**Calculated shear modulus, transverse speed of sound and elastic constant C11 of crystals that contain cobalt**

The following 13 crystals that contain cobalt were calculated with PET-OMat-S, using UPET. For each crystal the table shows the shear modulus, transverse speed of sound and elastic constant C11.

```
crystal         structure  shear modulus (GPa)  transverse speed of sound (km/s)  C11 (GPa)
Co4N                Pm-3m                99.12                               3.5     386.77
YCoIrSi2            I-4m2                94.95                               3.4     272.62
MnCo6O8             Fm-3m                61.36                               3.3     223.76
MnFe3Co2           P4/mmm                86.02                               3.2     264.97
TaCo3          Cu3Au type               119.78                               3.1     323.96
Co3Pd                R-3m                88.11                               3.0     334.61
ZnFeCo2            P4/mmm                75.51                               3.0     226.63
Fe6CoGe            P4/mmm                66.37                               2.8     260.60
TiCoBi       half-Heusler                58.12                               2.5     230.19
NbCo            CsCl type                45.08                               2.3     218.53
CoCuPt2               R3m                80.75                               2.3     358.49
Mn2CoCuGeSn         P-6m2                34.29                               2.0     187.10
CoCuAg2               R3m                36.21                               1.9     188.12
```

Crystals with a higher elastic constant C11 mostly have a higher shear modulus as well, though this is a tendency and not a strict rule. Compare CoCuPt2 with YCoIrSi2. Although CoCuPt2 has the higher elastic constant C11 (358.49 GPa versus 272.62 GPa), its shear modulus of 80.75 GPa is lower than the 94.95 GPa of YCoIrSi2. Averaged over the 3 crystals that contain copper, the shear modulus is 50.42 GPa. For the remaining crystals the mean is 79.44 GPa.